Table of longitudinal speed of sound and Debye temperature for crystals that contain sulfur

This table covers longitudinal speed of sound and Debye temperature for 19 crystals that contain sulfur. The numbers come from calculations. They were run in the unnamed plane-wave code with PBE. Calculations like these leave one question open. Can each crystal actually be made? They do not say, and some crystals here are only predicted.

| crystal | structure | longitudinal speed of sound (km/s) | elastic Debye temperature (K) |
|---|---|---|---|
| Sb2Te2S | P2_1/m | 2.0 | 122.7 |
| ZrAs2S6 | P4_2/m | 2.9 | 169.0 |
| HfPtSe2S2 | Imm2 | 3.0 | 190.9 |
| Sn4Te3S5 | R3m | 3.0 | 157.2 |
| ZnHg2Te2S | Cm | 3.1 | 166.4 |
| Sn3Pb3Te5S | Pmmm | 3.3 | 193.6 |
| Zn3Hg3TeSe3S2 | P31m | 3.4 | 189.2 |
| Ga2HgS4 | I-4 | 3.7 | 244.6 |
| Cd2SeS | P3m1 | 3.7 | 196.3 |
| KBiS2 | R-3m | 3.8 | 241.6 |
| Cu2S | Cmcm | 3.9 | 256.7 |
| MgCd2Se2S | I-4m2 | 3.9 | 211.6 |
| Sn3Se2S | Immm | 4.0 | 251.4 |
| GaIn3S6 | R3 | 4.7 | 266.2 |
| BaHfS3 | cubic perovskite | 4.9 | 314.2 |
| ZnS | P6_3mc | 5.3 | 351.0 |
| Cr3AlCd2S8 | R-3m | 5.6 | 355.3 |
| CrAlCdS4 | Imma | 5.7 | 366.2 |
| Mg2ZrTiS6 | R3 | 6.1 | 388.9 |

The top value of the longitudinal speed of sound belongs to Mg2ZrTiS6: 6.1 km/s. The bottom value belongs to Sb2Te2S: 2.0 km/s. The Debye temperature and the longitudinal speed of sound tend to rise together. A higher Debye temperature usually comes with a higher longitudinal speed of sound. Some crystals may not follow. Ga2HgS4 and MgCd2Se2S break this trend. Ga2HgS4 has the higher Debye temperature of the two, 244.6 K against 211.6 K. Yet its longitudinal speed of sound is lower: 3.7 km/s against 3.9 km/s. Group the crystals by whether they contain tellurium. The 5 that do average 3.0 km/s in longitudinal speed of sound. The others average 4.4 km/s.